The table lists the Debye temperature, Poisson's ratio, bulk modulus and Young's modulus of 19 crystals that contain platinum, calculated with EAM in LAMMPS.

```
crystal      structure  elastic Debye temperature (K)  Poisson's ratio  bulk modulus (GPa)  Young's modulus (GPa)
CoNiCu3Pt         P3m1                            309           0.3425                 148                    140
Au3Pt5          I4/mmm                            203           0.3531                 143                    126
PtMo3            Pm-3n                            385           0.3207                 260                    280
Ta3Pt            Pm-3n                            222           0.3682                 177                    140
Ta8Ni3Pt          I4/m                            241           0.3599                 168                    141
Pd7PtMo4            C2                            197           0.4186                 144                     71
Cu6AuPt          Fm-3m                            244           0.3611                 121                    100
Ag3Au2Pt            C2                            206           0.3846                 150                    104
NiCu9Pt2          Cmmm                            321           0.3340                 154                    154
Fe2CoNi2Pt3       Cmmm                            267           0.3833                 196                    137
CoNiPt4         P4/nmm                            272           0.3719                 244                    188
Fe2Ni6Pd3Pt       Pmm2                            314           0.3563                 162                    140
Co2CuPt           P2/m                            297           0.3651                 181                    146
CoCu3Pt3          Imm2                            248           0.3775                 173                    127
Al3Cu2Pt          Fmm2                            212           0.3998                  84                     51
Al12CuPt3        Im-3m                            363           0.3465                 140                    129
CoNiPt2           P2/m                            279           0.3715                 222                    171
AgPtMo2           Pmm2                            212           0.3931                 139                     89
Fe2NiPt5        I4/mmm                            277           0.3712                 242                    187
```

Poisson's ratio and Debye temperature tend to run opposite ways: a higher Poisson's ratio mostly means a lower Debye temperature. Against this, Fe2CoNi2Pt3 has a higher Poisson's ratio than Au3Pt5 (0.3833 against 0.3531) but a higher Debye temperature (267 K against 203 K). For Au3Pt5 the Poisson's ratio is 0.3531 and the Debye temperature is 203 K. For Fe2Ni6Pd3Pt they are 0.3563 and 314 K, so only the Debye temperature differs clearly.